For 13 films with (010) faces, the table gives the band gap and electron affinity. These are calculated values, obtained with SCAN in VASP. Before these calculations, the structures were relaxed with a different method, PBEsol.

```
crystal          crystal structure             film  band gap (eV)  electron affinity (eV)
GeSnN2(010)                   Ima2            3.8 Å            1.0                   4.140
SnS(010)                      Pnma            8.1 Å            1.3                   3.999
PbSO3(010)                  P2_1/m           10.6 Å            3.4                   3.061
Na2Zn2S3(010)               P2_1/c            7.1 Å            2.9                   2.109
BaS2(010)                     C2/c            7.0 Å            1.6                   1.952
SiGe(010)                     Imm2  6.5 Å, H-capped            1.0                   3.804
Ta2O5(010)                    Cmmm            6.5 Å            2.3                   3.601
SrSiN2(010)                 P2_1/c           10.9 Å            2.5                   1.264
Cu2GeSe3(010)                   Cc           11.8 Å            0.3                   4.819
Zn3Hg2SeS4(010)               Imm2            5.9 Å            1.4                   4.163
CaH2(010)                     Pnma            7.1 Å            3.6                   1.026
ZrHfO4(010)                     Pc            5.0 Å            3.9                   3.707
GaInN2(010)                     Cm            5.0 Å            0.9                   4.710
```

In most of the table, the electron affinity falls as the band gap rises, so that a larger band gap tends to come with a smaller electron affinity. ZrHfO4(010) and BaS2(010) go against the tendency. Although the band gap of ZrHfO4(010) is larger (3.9 eV versus 1.6 eV), its electron affinity is larger than that of BaS2(010) (3.707 eV versus 1.952 eV). Averaged over the 3 crystals that contain germanium, the electron affinity is 4.254 eV, compared with 2.959 eV for the remaining crystals. The electron affinity ranges from 1.026 eV for CaH2(010) up to 4.819 eV for Cu2GeSe3(010).